We have now calculated the density of states near the Fermi level and degree of spin polarisation near the Fermi level for 13 crystals that contain iron, using MS2 in VASP, and the results are collected in the table. The crystal structures were relaxed beforehand with PBEsol. The mean atomic mass in the table follows from the formula alone, so no calculation was needed for it.

```
crystal,DOS within 0.2 eV of the Fermi level (states/eV per atom),degree of spin polarisation (%),mean atomic mass (u)
La2ScFeO6 (P4/mmm),0.3,99.9,47.46
FePt (R-3m),0.7,50.5,125.46
FeNi2 (I4/mmm),0.6,49.1,57.74
CaFeO3 (cubic perovskite),0.2,34.3,28.78
SrFeO3 (cubic perovskite),0.2,30.4,38.29
Ba2TaFeO6 (P4/mmm),0.3,27.7,60.74
MnFe3 (P2/m),0.7,27.1,55.62
MnFePd6 (P4/mmm),0.6,26.6,93.66
Fe3CoNi2 (P3m1),0.8,26.0,57.31
MnFeNi6 (P4/mmm),0.4,23.0,57.87
BaFeO3 (cubic perovskite),0.2,22.7,48.23
FeRu (CsCl type),1.0,19.0,78.46
FeRu (P4/nmm),0.9,4.3,78.46
```

Averaged over the 5 crystals that contain oxygen, the density of states near the Fermi level is 0.2 states/eV per atom. The other crystals average 0.7 states/eV per atom. Where the density of states near the Fermi level is higher, the mean atomic mass is usually higher too. A case that breaks the pattern is MnFe3 next to Ba2TaFeO6. Its density of states near the Fermi level is higher, 0.7 states/eV per atom compared with 0.3 states/eV per atom, and still its mean atomic mass is lower, 55.62 u compared with 60.74 u.